## Calculated density of states near the Fermi level and Fermi velocity of crystals of two elements

The table below lists the density of states near the Fermi level and Fermi velocity of 19 crystals of two elements, as calculated with LDA in Elk 10.4.9. The calculations were performed on structures previously relaxed with PBE. The mean atomic mass is included for reference. It is fixed by the formula and does not come from the calculations.

| crystal | structure | DOS within 0.2 eV of the Fermi level (states/eV per atom) | mean Fermi velocity (×10⁵ m/s) | mean atomic mass (u) |
|---|---|---|---|---|
| ZrIr3 | Cu3Au type | 0.72 | 5.013 | 167.0 |
| AlNi | P4/mmm | 0.42 | 7.031 | 42.8 |
| TaMo | Cmmm | 0.70 | 6.699 | 138.4 |
| AgSn | Pmmn | 0.40 | 9.149 | 113.3 |
| ScCd | CsCl type | 1.12 | 3.183 | 78.7 |
| RuW | P4/mmm | 1.00 | 5.937 | 142.5 |
| ZrN | rock salt | 0.34 | 10.110 | 52.6 |
| TiAl2 | Immm | 0.99 | 3.147 | 33.9 |
| TiNb | Cmmm | 1.73 | 3.594 | 70.4 |
| ZrGa3 | I4/mmm | 0.30 | 7.138 | 75.1 |
| Al2Cu | antifluorite | 0.29 | 11.285 | 39.2 |
| NbMo | CsCl type | 0.58 | 8.430 | 94.4 |
| YCd2 | P6/mmm | 0.72 | 5.303 | 104.6 |
| CuSe | P4_2/mmc | 0.35 | 7.324 | 71.3 |
| MoN | NiAs type | 0.47 | 6.879 | 55.0 |
| SiSn | CsCl type | 0.56 | 13.362 | 73.4 |
| Mg2Pt | antifluorite | 0.30 | 9.580 | 81.2 |
| PdPt | P4/mmm | 1.91 | 3.247 | 150.8 |
| ScPd3 | Cu3Au type | 0.66 | 3.617 | 91.1 |

As a rule, though not without exceptions, the density of states near the Fermi level is lower for those crystals whose Fermi velocity is higher. An exception to this is found in SiSn and ZrGa3. The Fermi velocity of SiSn is higher (13.362 ×10⁵ m/s against 7.138 ×10⁵ m/s), yet its density of states near the Fermi level is higher, at 0.56 states/eV per atom compared with 0.30 states/eV per atom. At one end of the range lies PdPt, whose density of states near the Fermi level of 1.91 states/eV per atom is the highest in the table. At the other end lies Al2Cu, with 0.29 states/eV per atom. With Fermi velocity values of 3.594 ×10⁵ m/s and 3.617 ×10⁵ m/s, TiNb and ScPd3 are nearly matched, but the density of states near the Fermi level of TiNb (1.73 states/eV per atom) differs clearly from that of ScPd3 (0.66 states/eV per atom).